## Crystals that contain carbon: calculated formation energy and band gap

For 9 crystals that contain carbon, the table gives the formation energy and band gap. These values come from calculations with vdW-DF2, carried out in VASP 6.6.1.

```
crystal	structure	formation energy (eV/atom)	band gap (eV)
Si7GeC8	F-43m	-0.1688	2.0
HfSiC2	P-4m2	-0.1151	0.0
ZrNb3Al2C2	P3m1	-0.5725	0.0
ZrHf3Al2C2	P3m1	-0.7094	0.0
TiSiC2	P-4m2	-0.1860	0.5
Si7PbC8	F-43m	0.0751	1.9
ZrTa3Al2C2	P3m1	-0.5515	0.0
CSO	R3m	-0.7965	4.5
ZrSiC2	P-4m2	-0.0645	0.0
```

The highest formation energy in the table belongs to Si7PbC8, at 0.0751 eV/atom, and the lowest to CSO, at -0.7965 eV/atom. Between the formation energy and the band gap there is no clear relation in this table. With one element exchanged for its heavier group partner each time, the formation energy changes without a consistent direction: TiSiC2 -0.1860 eV/atom, ZrSiC2 -0.0645 eV/atom, HfSiC2 -0.1151 eV/atom.